# Crystals that contain tin: bulk modulus, formation energy and volume per atom

Listed here are 14 crystals that contain tin with their bulk modulus, formation energy and volume per atom, as calculated with WC in SIESTA 5.4.2.

| crystal | bulk modulus (GPa) | formation energy (eV/atom) | volume per atom (Å³) |
|---|---|---|---|
| BaTi2SnO6 (Amm2) | 94 | -2.89 | 12.838 |
| BaSrTiSnO6 (F-43m) | 168 | -2.86 | 13.105 |
| BaSnO3 (cubic perovskite) | 144 | -2.33 | 14.353 |
| Sn2SeO3 (R-3m) | 75 | -1.24 | 17.318 |
| LaSn2Pb (P4/mmm) | 60 | -0.58 | 27.854 |
| PtSn2 (fluorite) | 104 | -0.44 | 22.911 |
| CuPtSn2 (P-3m1) | 112 | -0.27 | 19.566 |
| MgHgSn2As4 (I-4) | 53 | -0.15 | 28.483 |
| InAu2Sn (P-6m2) | 90 | -0.14 | 22.412 |
| Ag3Sn (Cu3Au type) | 102 | -0.02 | 18.485 |
| GeSn (zinc blende) | 52 | 0.02 | 29.223 |
| ZnSnSb2 (I-42d) | 48 | 0.06 | 31.906 |
| GeSn (P-3m1) | 49 | 0.12 | 29.419 |
| Al3Sn (Cmmm) | 58 | 0.16 | 19.406 |

A higher bulk modulus mostly goes with a smaller volume per atom in this table. The volume per atom of PtSn2 is larger than that of Sn2SeO3 (22.911 Å³ against 17.318 Å³), even though PtSn2 has the higher bulk modulus (104 GPa against 75 GPa). I also find the tendency broken by CuPtSn2 and BaTi2SnO6. The bulk modulus of CuPtSn2 is higher, 112 GPa compared with 94 GPa for BaTi2SnO6, but its volume per atom is larger, at 19.566 Å³ against 12.838 Å³.